Listed below are 9 crystals of three elements with their volume per atom and effective hole mass. All values were calculated with PBE in CP2K 2026.2.

```json
[
  {"crystal": "TaSbO5 (Pm)", "volume per atom (Å³)": 14.316, "hole mass (mₑ)": 2.133},
  {"crystal": "HfSi3O8 (C2/m)", "volume per atom (Å³)": 9.098, "hole mass (mₑ)": 1.575},
  {"crystal": "AlGaO3 (R3c)", "volume per atom (Å³)": 9.420, "hole mass (mₑ)": 1.513},
  {"crystal": "ScNbO4 (P-4m2)", "volume per atom (Å³)": 10.836, "hole mass (mₑ)": 1.372},
  {"crystal": "AgSbS2 (R3m)", "volume per atom (Å³)": 24.484, "hole mass (mₑ)": 0.678},
  {"crystal": "Sc2GeSe4 (I-4m2)", "volume per atom (Å³)": 23.909, "hole mass (mₑ)": 0.510},
  {"crystal": "Zn3Cd2S5 (R3m)", "volume per atom (Å³)": 22.640, "hole mass (mₑ)": 0.399},
  {"crystal": "Sr4TeSe3 (Pm-3m)", "volume per atom (Å³)": 33.315, "hole mass (mₑ)": 0.373},
  {"crystal": "AlInAs2 (P-4m2)", "volume per atom (Å³)": 26.485, "hole mass (mₑ)": 0.082}
]
```

A tendency can be seen for the effective hole mass to be smaller where the volume per atom is larger. This does not hold for TaSbO5 and AlGaO3. The volume per atom of TaSbO5 is larger (14.316 Å³ against 9.420 Å³), but its effective hole mass is larger, at 2.133 mₑ against 1.513 mₑ.

The volume per atom is largest for Sr4TeSe3 (33.315 Å³) and smallest for HfSi3O8 (9.098 Å³). A mean volume per atom of 10.918 Å³ is found for the 4 crystals that contain oxygen, compared with 26.167 Å³ for the rest. As is usual for PBE, the volumes are expected to be slightly larger than measured, and the densities accordingly slightly too low.